Below you will find 10 crystals of space group Pm-3n with their volume per atom and density, all of them computed with revPBE in VASP.

```
crystal  volume per atom (Å³)  density (g/cm³)
Re                       15.3            20.25
Zn                       15.9             6.84
Pd                       16.1            10.98
Pt                       16.4            19.72
Ag                       19.0             9.43
Ge                       20.3             5.94
Sb                       28.4             7.11
Bi                       33.2            10.46
Sr                       58.1             2.50
Cs                      130.0             1.70
```

Re has the highest density in the table, 20.25 g/cm³, and Cs the lowest, 1.70 g/cm³. The density and the volume per atom mostly move in opposite directions here: when the density is higher, the volume per atom tends to be smaller. This does not hold for Bi and Zn. Although Bi has a higher density, 10.46 g/cm³ against 6.84 g/cm³, its volume per atom of 33.2 Å³ is larger than the 15.9 Å³ of Zn. Although the atoms of Bi take up more room than those of Zn, Bi is still denser. The reason is the mean atomic mass, which is 208.98 u for Bi and 65.38 u for Zn.